### Crystals of space group Pm-3m: volume per atom and formation energy

This memo covers 8 crystals of space group Pm-3m. Their volume per atom and formation energy were calculated with GPAW using rSCAN, and the results are tabulated below. Unlike the other columns, the mean atomic mass is fixed by the formula and not calculated.

```
crystal,volume per atom (Å³),mean atomic mass (u),formation energy (eV/atom)
LaAl6,31.40,43,0.445
YGa6,28.92,72,0.432
LaGa6,28.53,80,0.195
Rb3KF4,21.29,46,-2.849
RbK3F4,19.54,35,-2.881
LaB6,10.18,29,-0.619
YB6,9.71,22,-0.466
YC6,9.31,23,2.089
```

The largest volume per atom belongs to LaAl6 (31.40 Å³) and the smallest to YC6 (9.31 Å³). On the whole, crystals with a larger volume per atom also have a higher mean atomic mass. This does not hold for every pair. LaAl6 has the larger volume per atom (31.40 Å³ against 28.53 Å³ for LaGa6), yet its mean atomic mass is lower: 43 u against 80 u.